### Table of outward shift of the neighbours and maximum shift of a host atom for aluminium vacancies

The table below lists the outward shift of the neighbours and maximum shift of a host atom I have calculated so far for 7 aluminium vacancies, using PBEsol in VASP.

```
crystal,crystal structure,defect,mean outward shift of neighbours (Å),max. shift of a host atom (Å)
SrAl4,I4/mmm,"Al vacancy (5-fold site), cell of 44 atoms",-0.230,0.3
AlGaInAs3,Cm,"Al vacancy (site 2 of 2), cell of 23 atoms",-0.262,0.6
CeAl2,cubic Laves,"Al vacancy, cell of 23 atoms",-0.036,0.1
Al2Ga3Sb3As2,R3m,"Al vacancy (next to 3 As and 1 Sb), cell of 29 atoms",-0.293,0.9
Al12Mo,Im-3,"Al vacancy, cell of 25 atoms",-0.029,0.3
Al2CoO4,spinel,"Al vacancy, cell of 27 atoms",0.185,0.2
AlSb,–,"Al vacancy, sheet, cell of 35 atoms",-0.185,0.3
```

- Broadly, a crystal with a larger outward shift of the neighbours has a smaller maximum shift of a host atom in these results.
- The trend does not hold for the Al vacancy in Al12Mo and the Al vacancy in CeAl2. Although the outward shift of the neighbours of the Al vacancy in Al12Mo is larger (-0.029 Å compared with -0.036 Å), its maximum shift of a host atom of 0.3 Å is larger than the 0.1 Å of the Al vacancy in CeAl2.
- Of the crystals in the table, the Al vacancy in Al2CoO4 has the largest outward shift of the neighbours (0.185 Å) and the Al vacancy in Al2Ga3Sb3As2 the smallest outward shift of the neighbours (-0.293 Å).